The gap between filled and empty levels, maximum atomic spin moment and change in volume per atom listed here for 8 antimony-doped crystals are calculated values. We obtained them with r2SCAN in the unnamed code.

| crystal | crystal structure | defect | gap between filled and empty levels (eV) | max. spin moment of an atom (μB) | change in volume (%) |
|---|---|---|---|---|---|
| BaSr2Ti3O9 | P-3m1 | Sb-doped, cell of 45 atoms | 0.00 | 0.110 | 1.224 |
| SiS2 | I-42d | Sb-doped, cell of 24 atoms | 0.19 | 0.133 | 5.064 |
| CsCrS2 | R-3m | Sb-doped, cell of 28 atoms | 0.20 | 2.898 | 3.079 |
| LiGe2N3 | Cmc2_1 | Sb-doped, cell of 36 atoms | 0.30 | 0.237 | 2.731 |
| ZnAg2SnS4 | Pmn2_1 | Sb-doped, cell of 32 atoms | 0.32 | 0.189 | 2.317 |
| Ba3SiO5 | I4/mcm | Sb-doped, cell of 36 atoms | 1.09 | 0.237 | 3.917 |
| Y2Si2O7 | P2_1/m | Sb-doped, cell of 44 atoms | 1.26 | 0.178 | 1.557 |
| BeO | P4_2/mnm | Sb-doped, cell of 64 atoms | 1.38 | 0.155 | 4.614 |

In this table the maximum atomic spin moment and the gap between filled and empty levels show no clear relation. Sb-doped CsCrS2 has the largest maximum atomic spin moment in the table, at 2.898 μB. The smallest maximum atomic spin moment belongs to Sb-doped BaSr2Ti3O9, at 0.110 μB.